The c/a ratio and volume per atom of 11 crystals that contain aluminium, calculated at the r2SCAN level with the unnamed plane-wave code, are listed in the table.

```
crystal             c/a  volume per atom (Å³)
Al2O3 (corundum)  2.731                   8.5
LiAlH4 (I4_1/a)   2.251                   8.9
AlN (wurtzite)    1.602                  10.4
LaAlO3 (R-3c)     2.442                  10.9
V2AlC (P6_3/mmc)  4.547                  11.8
Al2Cu (I4/mcm)    0.798                  14.4
TiAl3 (I4/mmm)    2.239                  15.7
TiAl (P4/mmm)     1.443                  16.1
Ti3Al (P6_3/mmc)  0.806                  16.6
CaAlSiH (P3m1)    1.147                  17.4
BaAlGeH (P3m1)    1.212                  21.5
```

In most cases, the c/a ratio is smaller where the volume per atom is larger. This tendency is not followed by V2AlC and LiAlH4. Although the volume per atom of V2AlC is larger (11.8 Å³ against 8.9 Å³), its c/a ratio of 4.547 is larger than the 2.251 of LiAlH4. The trend is also broken by BaAlGeH and Al2Cu, since the volume per atom of BaAlGeH (21.5 Å³) is larger than that of Al2Cu (14.4 Å³), while the c/a ratio of BaAlGeH (1.212) is larger than that of Al2Cu (0.798). The c/a ratios range from 0.798 for Al2Cu to 4.547 for V2AlC.